Crystals of space group F-43m: maximum zone-centre phonon frequency without LO shift and elastic constant C12

Below you will find 18 crystals of space group F-43m. Their maximum zone-centre phonon frequency without LO shift and elastic constant C12 were computed with PET-OMat-S in UPET 0.3.1.

```
crystal	max. phonon at Γ, no LO shift (cm⁻¹)	C12 (GPa)
Zr5SiN8	779.7	149.9
GaW4S8	427.9	63.6
MnZnCo4S8	385.4	72.2
LiAlAgAu	344.1	89.5
AlCoNiRu	329.8	174.3
TiAlCoMo	326.5	140.8
AlNiCuPt	280.8	183.1
AlFeNiAg	264.1	129.1
FeCoNi2	250.4	192.8
MnAlNiSn	249.4	105.3
MnCoNiGe	248.6	168.3
LuYCo4	248.3	84.5
AlNiAg2	218.7	118.8
MnGaCuPt	205.8	149.4
NaInPtPb	200.4	57.5
InNiCuPd	196.7	148.8
NiCuPdSn	192.2	150.0
ZnNiAuRh	190.2	169.9
```

Sorting by maximum zone-centre phonon frequency without LO shift does not bring any clear order into elastic constant C12 for this set. Taking only the 10 crystals that contain nickel, the mean maximum zone-centre phonon frequency without LO shift comes to 242.1 cm⁻¹. The rest of the table gives 364.8 cm⁻¹. The maximum zone-centre phonon frequency without LO shift ranges from 190.2 cm⁻¹ for ZnNiAuRh up to 779.7 cm⁻¹ for Zr5SiN8. NaInPtPb and InNiCuPd have nearly the same maximum zone-centre phonon frequency without LO shift (200.4 cm⁻¹ and 196.7 cm⁻¹), but their elastic constant C12 differs clearly: 57.5 GPa against 148.8 GPa.